What follows is a table of Drude plasma energy, product of resistivity and mean free path, lattice parameter a and density of states near the Fermi level for 8 crystals of the Cu3Au type, computed with PBE in VASP 6.6.1.

```json
[
  {"crystal": "Pt3Sn", "Drude plasma energy (eV)": 2.2, "resistivity × mean free path (×10⁻¹⁶ Ω m²)": 32.33, "a (Å)": 4.060, "DOS within 0.2 eV of the Fermi level (states/eV per atom)": 0.298},
  {"crystal": "TiAl3", "Drude plasma energy (eV)": 5.9, "resistivity × mean free path (×10⁻¹⁶ Ω m²)": 9.31, "a (Å)": 3.979, "DOS within 0.2 eV of the Fermi level (states/eV per atom)": 0.589},
  {"crystal": "ZrHg3", "Drude plasma energy (eV)": 4.6, "resistivity × mean free path (×10⁻¹⁶ Ω m²)": 11.26, "a (Å)": 4.455, "DOS within 0.2 eV of the Fermi level (states/eV per atom)": 0.891},
  {"crystal": "CaPb3", "Drude plasma energy (eV)": 4.6, "resistivity × mean free path (×10⁻¹⁶ Ω m²)": 20.67, "a (Å)": 4.966, "DOS within 0.2 eV of the Fermi level (states/eV per atom)": 0.384},
  {"crystal": "InAg3", "Drude plasma energy (eV)": 8.2, "resistivity × mean free path (×10⁻¹⁶ Ω m²)": 9.31, "a (Å)": 4.235, "DOS within 0.2 eV of the Fermi level (states/eV per atom)": 0.308},
  {"crystal": "CoW3", "Drude plasma energy (eV)": 7.1, "resistivity × mean free path (×10⁻¹⁶ Ω m²)": 5.02, "a (Å)": 3.902, "DOS within 0.2 eV of the Fermi level (states/eV per atom)": 1.149},
  {"crystal": "Pt3Pb", "Drude plasma energy (eV)": 2.1, "resistivity × mean free path (×10⁻¹⁶ Ω m²)": 36.43, "a (Å)": 4.129, "DOS within 0.2 eV of the Fermi level (states/eV per atom)": 0.288},
  {"crystal": "VPt3", "Drude plasma energy (eV)": 4.5, "resistivity × mean free path (×10⁻¹⁶ Ω m²)": 8.60, "a (Å)": 3.917, "DOS within 0.2 eV of the Fermi level (states/eV per atom)": 1.127}
]
```

There is a tendency for a larger product of resistivity and mean free path to go with a lower density of states near the Fermi level. It is a tendency, not a strict rule. An example that does not fit is ZrHg3, whose product of resistivity and mean free path of 11.26 ×10⁻¹⁶ Ω m² is larger than the 9.31 ×10⁻¹⁶ Ω m² of InAg3, while its density of states near the Fermi level, at 0.891 states/eV per atom, is higher than the 0.308 states/eV per atom of InAg3. Of the crystals in the table, CoW3 has the highest density of states near the Fermi level (1.149 states/eV per atom) and Pt3Pb the lowest density of states near the Fermi level (0.288 states/eV per atom).